Collected here are the Fermi velocity and density of states near the Fermi level of 8 crystals that contain nickel, as obtained from PBE calculations in Quantum ESPRESSO 7.5. Structural relaxation had already been done with PBEsol, and the calculations use those structures. As for the mean atomic mass, it follows from the formula rather than from the calculations.

```
crystal   structure  mean Fermi velocity (×10⁵ m/s)  DOS within 0.2 eV of the Fermi level (states/eV per atom)  mean atomic mass (u)
ScNbNi2          Pm                            2.07                                                      0.727                 63.81
FeNiSe2       P-3m1                            2.56                                                      1.075                 68.12
NiRh2          Immm                            2.76                                                      1.669                 88.17
NiPt      CsCl type                            3.02                                                      1.610                126.89
TaAlCoNi       P4mm                            3.67                                                      0.643                 81.39
NiPtW          Imm2                            4.59                                                      0.577                145.87
InNi2Bi        P4mm                            5.16                                                      0.435                110.30
In2Ni         P-3m1                            6.24                                                      0.586                 96.11
```

Where the Fermi velocity is higher, the density of states near the Fermi level is mostly lower. For NiRh2 and ScNbNi2 the tendency does not hold. With 2.76 ×10⁵ m/s, the Fermi velocity of NiRh2 is higher than the 2.07 ×10⁵ m/s of ScNbNi2, yet its density of states near the Fermi level, 1.669 states/eV per atom, is higher than 0.727 states/eV per atom.